## Young's modulus and Debye temperature for a set of elemental crystals

The table lists the Young's modulus and Debye temperature of 7 elemental crystals. All values were calculated with RPBE in the unnamed code.

```
crystal       Young's modulus (GPa)  elastic Debye temperature (K)
Pd (fcc)                     106.75                            249
Ru (fcc)                     453.25                            535
Si (diamond)                 150.00                            630
Cu (fcc)                     125.96                            340
Ni (fcc)                     232.40                            478
Au (fcc)                      45.33                            121
Co (fcc)                     239.58                            485
```

Crystals with a higher Young's modulus mostly have a higher Debye temperature as well. The tendency has exceptions. Co has a higher Young's modulus than Si, at 239.58 GPa against 150.00 GPa. Yet its Debye temperature is lower, at 485 K against 630 K. The highest Debye temperature here is 630 K, for Si. The lowest is 121 K, for Au.